Oxygen interstitials: maximum shift of a host atom, gap between filled and empty levels and defect formation energy

This table holds maximum shift of a host atom, gap between filled and empty levels and defect formation energy of 11 oxygen interstitials. None of it is measured. I calculated everything with r2SCAN in VASP 6.6.1.

| crystal | crystal structure | defect | max. shift of a host atom (Å) | gap between filled and empty levels (eV) | defect formation energy (eV) |
|---|---|---|---|---|---|
| HfO2 | Pca2_1 | O interstitial, cell of 25 atoms | 0.68 | 4.122 | 7.724 |
| ZrO2 | rutile | O interstitial, cell of 25 atoms | 0.71 | 4.154 | 6.831 |
| Ta2O5 | C2/c | O interstitial, cell of 29 atoms | 0.72 | 3.323 | 6.204 |
| MgO | zinc blende | O interstitial, cell of 33 atoms | 0.77 | 3.892 | 1.458 |
| SrMoO4 | I4_1/a | O interstitial, cell of 25 atoms | 0.62 | 3.490 | 1.337 |
| HfTi3O8 | C222 | O interstitial, cell of 37 atoms | 0.71 | 2.817 | 1.245 |
| CaCl2 | fluorite | O interstitial, cell of 25 atoms | 0.69 | 4.701 | 0.885 |
| Pb2TeS | R-3m | O interstitial, cell of 29 atoms | 0.63 | 0.732 | -0.434 |
| ZnCdTe2 | P-4m2 | O interstitial, cell of 33 atoms | 0.59 | 1.430 | -0.437 |
| K2PtC2 | P-3m1 | O interstitial, cell of 31 atoms | 0.68 | 0.636 | -0.620 |
| LuNiSb | half-Heusler | O interstitial, cell of 25 atoms | 0.48 | 0.265 | -1.477 |

The defect formation energy is highest for the O interstitial in HfO2, with 7.724 eV, and lowest for the O interstitial in LuNiSb, with -1.477 eV. Where the defect formation energy is higher, the gap between filled and empty levels is mostly larger as well. One exception: the O interstitial in Ta2O5 has a higher defect formation energy than the O interstitial in CaCl2, 6.204 eV against 0.885 eV, but its gap between filled and empty levels is smaller, 3.323 eV against 4.701 eV. The 6 crystals that contain oxygen have a mean defect formation energy of 4.133 eV. The others average -0.417 eV.

All defects here are neutral. Their energies refer to exchange of atoms with the pure elements.